Table of volumes per atom for crystals that contain sulfur

For 7 crystals that contain sulfur, I calculated the volumes per atom with PBE in VASP 6.6.1, and the results are in the table below. The mean atomic mass in the table is not a calculated result. It follows directly from the formula.

```
crystal         structure  mean atomic mass (u)  volume per atom (Å³)
SiSbS3   cubic perovskite                  49.2                 19.15
Mo2Se2S            P4/mmm                  76.4                 24.14
ZnCd2S             P6/mmm                  80.6                 21.21
BeS                P4/mmm                  20.5                 13.51
PdPt3S8             P-3m1                  79.0                 23.75
SiS4                Pm-3m                  31.3                 18.04
Ge3S               P6_322                  62.5                 21.18
```

There is a tendency for a larger volume per atom to come with a higher mean atomic mass. Compare Mo2Se2S with ZnCd2S. The volume per atom of Mo2Se2S is larger (24.14 Å³ against 21.21 Å³), and still its mean atomic mass of 76.4 u is lower than that of ZnCd2S, which is 80.6 u. Looking at volume per atom, Mo2Se2S comes out highest at 24.14 Å³ and BeS lowest at 13.51 Å³.